## Calculated volume per atom and density of crystals of space group P-62m

This table collects calculated volume per atom and density for 9 crystals of space group P-62m. The calculations were carried out in the unnamed code with PBE. It should be said that the mean atomic mass is taken from the formula and is not an output of the calculations.

| crystal | volume per atom (Å³) | density (g/cm³) | mean atomic mass (u) |
|---|---|---|---|
| Li4Cl | 27.4 | 0.8 | 13 |
| Ti3Al | 21.9 | 3.2 | 43 |
| Ni2Cu | 11.2 | 8.9 | 60 |
| Cd3S5 | 27.4 | 3.8 | 62 |
| Br | 44.0 | 3.0 | 80 |
| Ge5Sn | 25.6 | 5.2 | 80 |
| B2Te3 | 22.0 | 6.1 | 81 |
| RhMo5 | 15.6 | 10.3 | 97 |
| FePt2 | 14.7 | 16.8 | 149 |

Broadly speaking, the volume per atom falls as the density rises, though there are some exceptions. One exception concerns Ge5Sn and Ti3Al. The density is higher for Ge5Sn (5.2 g/cm³) than for Ti3Al (3.2 g/cm³), while the volume per atom of Ge5Sn, at 25.6 Å³, is larger than that of Ti3Al, at 21.9 Å³. The mean atomic mass of Ge5Sn is 80 u, whereas that of Ti3Al is 43 u. This is why Ge5Sn is denser even though its volume per atom is larger, as density is simply the mean atomic mass divided by the volume per atom. The density ranges from 0.8 g/cm³ for Li4Cl up to 16.8 g/cm³ for FePt2.